### Density and band gap of crystals of space group Pm

What follows are calculated density and band gap for 9 crystals of space group Pm. I did the calculations in VASP 6.6.1 at the r2SCAN+rVV10 level. Keep in mind that the mean atomic mass is not a computed result. It is fixed by the composition.

\begin{tabular}{lrrr}
\hline
crystal & mean atomic mass (u) & density (g/cm³) & band gap (eV) \\
\hline
Pt3Ir5WMo7 & 150.11 & 16.793 & 0.0 \\
PdReTe2Se2 & 117.63 & 8.573 & 0.0 \\
ReW2MoSe8 & 106.80 & 8.345 & 0.0 \\
VWMo2Te8 & 120.62 & 7.911 & 0.0 \\
GePb3Se4 & 126.26 & 7.001 & 0.5 \\
ZrHf3Te2Se6 & 112.98 & 6.945 & 0.2 \\
ZrHfSe2S2 & 81.96 & 5.674 & 0.9 \\
Sn4Te2Se3SO2 & 85.92 & 5.422 & 0.0 \\
Al2Ga2In4Se5S3 & 71.48 & 4.563 & 1.4 \\
\hline
\end{tabular}

Where the mean atomic mass is higher, the density is mostly higher as well. Compare GePb3Se4 with PdReTe2Se2. The mean atomic mass of GePb3Se4 is 126.26 u, that of PdReTe2Se2 117.63 u, but the density of GePb3Se4, 7.001 g/cm³, is lower than that of PdReTe2Se2, 8.573 g/cm³.

I should explain why GePb3Se4 is less dense than PdReTe2Se2 when its atoms are heavier. Its volume per atom is 29.9 Å³, compared with 22.8 Å³ for PdReTe2Se2, and that outweighs the extra mass. The spread in density is set by Pt3Ir5WMo7, at 16.793 g/cm³, and Al2Ga2In4Se5S3, at 4.563 g/cm³.

Calculations of this kind do not tell us whether all of these crystals can actually be made, and some of them exist only on paper.